# Calculated maximum zone-centre phonon frequencies without LO shift for crystals that contain sulfur

Calculated maximum zone-centre phonon frequencies without LO shift for 7 crystals that contain sulfur are tabulated here. Method: rev-vdW-DF2, program: CP2K 2026.2. The mean atomic mass follows directly from the formula and is not a calculated value.

| crystal | structure | mean atomic mass (u) | max. phonon at Γ, no LO shift (cm⁻¹) |
|---|---|---|---|
| Pb2SeS | R-3m | 131.4 | 182 |
| CdHg4S5 | I-4m2 | 107.5 | 264 |
| Hf2TeSe2S | P3m1 | 112.4 | 291 |
| Zr2Se3S | P3m1 | 75.2 | 309 |
| HfSeS | P-3m1 | 96.5 | 314 |
| Ti2Se3S | P3m1 | 60.8 | 349 |
| Ti2SnS6 | P-3m1 | 45.2 | 369 |

In most cases a higher maximum zone-centre phonon frequency without LO shift comes with a lower mean atomic mass. Not every pair follows this. For Hf2TeSe2S the maximum zone-centre phonon frequency without LO shift is 291 cm⁻¹, for CdHg4S5 it is 264 cm⁻¹, yet the mean atomic mass of Hf2TeSe2S, at 112.4 u, is higher than the 107.5 u of CdHg4S5. The maximum zone-centre phonon frequency without LO shift is highest for Ti2SnS6 and lowest for Pb2SeS, at 369 cm⁻¹ and 182 cm⁻¹.